Calculated formation energy, mean nearest-neighbour distance and density for crystals that contain mercury

None of the values in this table are measured. The formation energy, mean nearest-neighbour distance and density of these 11 crystals that contain mercury come from PET-MAD-S 1.6 calculations carried out in UPET 0.3.1.

```
crystal                 structure  formation energy (eV/atom)  mean nearest-neighbour distance (Å)  density (g/cm³)
MgHgF3           cubic perovskite                      −2.650                                 2.16             7.35
HgHF                 half-Heusler                      −0.256                                 2.35             9.11
Mg3Zn3Cd4Hg2S12              P31m                      −0.967                                 2.43             4.47
Cu2HgSiTe3Se                   Cm                      −0.121                                 2.49             6.37
Zn4Hg4Te4Se3S                  Pm                      −0.436                                 2.58             6.74
HgCdSe2                      P3m1                      −0.509                                 2.67             6.67
Cd2Hg3Te4Se                  Imm2                      −0.365                                 2.78             6.88
MgHgSe2                      R-3m                      −0.716                                 2.79             7.05
Hg6Te5Se                    P-3m1                      −0.065                                 3.01             9.62
Na8InHg3Pb4                 P-6m2                      −0.234                                 3.16             6.15
KHg2                         Imma                      −0.295                                 3.24             7.69
```

Of all the crystals listed, Hg6Te5Se has the highest density (9.62 g/cm³) and Mg3Zn3Cd4Hg2S12 the lowest (4.47 g/cm³). For this set of crystals, formation energy and density appear to be unrelated. Among the crystals that contain cadmium, of which there are 3, the density averages 6.01 g/cm³. The rest of the table averages 7.51 g/cm³.